**Surface energy, mean nearest-neighbour distance and minimum direct gap of films with (100) faces that contain oxygen**

We report here the surface energy, mean nearest-neighbour distance and minimum direct gap of 8 films with (100) faces that contain oxygen, each calculated with PBE in CP2K.

| crystal | crystal structure | film | surface energy (J/m²) | mean nearest-neighbour distance (Å) | minimum direct gap (eV) |
|---|---|---|---|---|---|
| HfO2(100) | P4_2/nmc | 5.3 Å | 1.9 | 2.0469 | 2.810 |
| HfTiO4(100) | I-4m2 | 5.8 Å | 0.7 | 1.8978 | 2.813 |
| LaTaO4(100) | I-4m2 | 6.0 Å | 0.6 | 2.0000 | 2.257 |
| NbNO(100) | I4_1md | 5.9 Å | 0.7 | 1.9448 | 1.224 |
| ZrHfO4(100) | Cmmm | 10.2 Å | 1.1 | 2.0206 | 2.609 |
| TiO2(100) | rutile | 9.3 Å | 0.6 | 1.8539 | 2.386 |
| CaTa2O6(100) | P4_2/mnm | 9.8 Å | 0.7 | 1.9521 | 3.008 |
| ScGaO3(100) | C2/m | 6.3 Å | 0.5 | 1.9057 | 3.525 |

ScGaO3(100) shows the largest minimum direct gap in the set, 3.525 eV, and NbNO(100) the smallest, 1.224 eV. In the present data, mean nearest-neighbour distance and minimum direct gap vary largely independently of each other. For NbNO(100) and CaTa2O6(100), the mean nearest-neighbour distance is nearly identical (1.9448 Å, 1.9521 Å), while the minimum direct gap differs clearly (1.224 eV, 3.008 eV).